Table of bulk modulus and elastic constant C44 for crystals that contain lead

The table lists the bulk modulus and elastic constant C44 of 13 crystals that contain lead, as calculated with PBE in VASP.

```
crystal                    bulk modulus (GPa)  C44 (GPa)
CaPbTe2 (P4/mmm)                           38         14
CdPbTeSe (R3m)                             47         21
Ca3PbF8 (Pm-3m)                            75         25
MgPbSeS (R3m)                              57         36
MgPb2Se2S (P-3m1)                          53         36
Pb2TeS (R-3m)                              45         39
SnPbTe2 (R-3m)                             40         40
SnPbSe2 (R-3m)                             47         42
SrTi2PbO6 (P4mm)                           73         49
RuPbO3 (cubic perovskite)                 162         59
Sr2HfPbO6 (P4/mmm)                        136         60
HfPbO3 (cubic perovskite)                 167         72
SiPbO3 (cubic perovskite)                 199        197
```

- The highest elastic constant C44 in the table is found for SiPbO3 (197 GPa), the lowest for CaPbTe2 (14 GPa).
- Crystals with a higher elastic constant C44 tend to have a higher bulk modulus as well.
- An exception is SnPbSe2: its elastic constant C44 is higher than that of Ca3PbF8 (42 GPa against 25 GPa), yet its bulk modulus is lower (47 GPa against 75 GPa).
- The 5 crystals that contain oxygen have a mean elastic constant C44 of 87 GPa, the others one of 32 GPa.